For 20 crystals that contain silicon, the density and mean nearest-neighbour distance were calculated with MACE-MPA-0, using MACE 0.3.16, and the results are collected in the following table. The mean atomic mass is included for reference. It is fixed by the formula and does not come from the calculations.

| crystal | structure | mean atomic mass (u) | density (g/cm³) | mean nearest-neighbour distance (Å) |
|---|---|---|---|---|
| Si2Sn3Pb3 | P3m1 | 129.2 | 6.394 | 2.74 |
| HfIr2MoSi2 | Pmn2_1 | 119.2 | 13.250 | 2.49 |
| OsSi | CsCl type | 109.2 | 14.111 | 2.56 |
| ZrTa3Si4 | Cmc2_1 | 93.3 | 9.856 | 2.51 |
| LiLa5Si4 | Amm2 | 81.4 | 4.849 | 2.78 |
| MgHfSi | P6_3/mmc | 77.0 | 7.285 | 2.71 |
| BaAlSi | P-6m2 | 64.1 | 3.898 | 2.85 |
| TiSiPb2O6 | P4/mmm | 58.6 | 8.414 | 2.04 |
| CaGa3Si | I4mm | 55.5 | 4.475 | 2.70 |
| MgSiAs2 | P3m1 | 50.6 | 3.327 | 2.41 |
| CoPdSi4 | R-3m | 46.3 | 5.302 | 2.34 |
| Zr2TiMoSi8 | P2 | 45.9 | 5.072 | 2.56 |
| Nb2MnSi6 | C222 | 45.5 | 5.469 | 2.52 |
| Si7Sn | R3m | 39.4 | 2.947 | 2.40 |
| CdSiO3 | R-3c | 37.7 | 6.580 | 1.92 |
| Si3GeC | R3m | 33.8 | 3.358 | 2.12 |
| ZrSiN2O | Cm | 32.7 | 3.667 | 1.79 |
| Si5C | P-6m2 | 25.4 | 2.479 | 2.14 |
| SiO2 | Pa-3 | 20.0 | 4.436 | 1.83 |
| Si3C5 | P3m1 | 18.0 | 3.178 | 1.76 |

The mean nearest-neighbour distance and the mean atomic mass are seen to rise together in most cases, so that crystals with a larger mean nearest-neighbour distance tend to show a higher mean atomic mass. An exception to this is found in BaAlSi and HfIr2MoSi2. The mean nearest-neighbour distance of BaAlSi is larger (2.85 Å against 2.49 Å), yet its mean atomic mass is lower, at 64.1 u compared with 119.2 u. At one end of the range lies BaAlSi, whose mean nearest-neighbour distance of 2.85 Å is the largest in the table. At the other end lies Si3C5, with 1.76 Å. If Si2Sn3Pb3 is compared with MgHfSi, the values of mean nearest-neighbour distance, 2.74 Å and 2.71 Å, are seen to be close, while those of mean atomic mass, 129.2 u and 77.0 u, are not.